**Maximum zone-centre phonon frequency without LO shift, elastic constant C13, mean nearest-neighbour distance and elastic constant C11 of crystals of two elements**

All entries are calculated values: the maximum zone-centre phonon frequency without LO shift, elastic constant C13, mean nearest-neighbour distance and elastic constant C11 of 10 crystals of two elements, computed with PET-OMAD-S using UPET 0.3.1.

```
crystal           max. phonon at Γ, no LO shift (cm⁻¹)  C13 (GPa)  mean nearest-neighbour distance (Å)  C11 (GPa)
NbCu (NiAs type)                                   299        140                                2.484     156.83
Cu2Sb (P4/nmm)                                     192         81                                2.566     141.92
Al2Cu (I4/mcm)                                     318         76                                2.510     150.77
Sn3N4 (P6_3/m)                                     755         69                                2.031     152.16
Si9Sn (I-4)                                        492         60                                2.374     131.18
SiC (R-3m)                                         951         38                                1.744     451.64
Si5Ge7 (P3)                                        458         34                                2.384     136.08
Mg2Sn (P6_3/mmc)                                   241         27                                2.959      56.14
KN3 (P4/mmm)                                      2153         12                                1.620      36.91
WSe3 (P4/nmm)                                      329         12                                2.339      68.71
```

Elastic constant C13 and elastic constant C11 are positively correlated in this set: crystals whose elastic constant C13 is higher mostly have a higher elastic constant C11. One exception concerns Cu2Sb and SiC. The elastic constant C13 is higher for Cu2Sb (81 GPa) than for SiC (38 GPa), whereas the elastic constant C11 is lower for Cu2Sb (141.92 GPa) than for SiC (451.64 GPa). For the crystals that contain copper, 3 in number, the elastic constant C13 averages 99 GPa. The others average 36 GPa.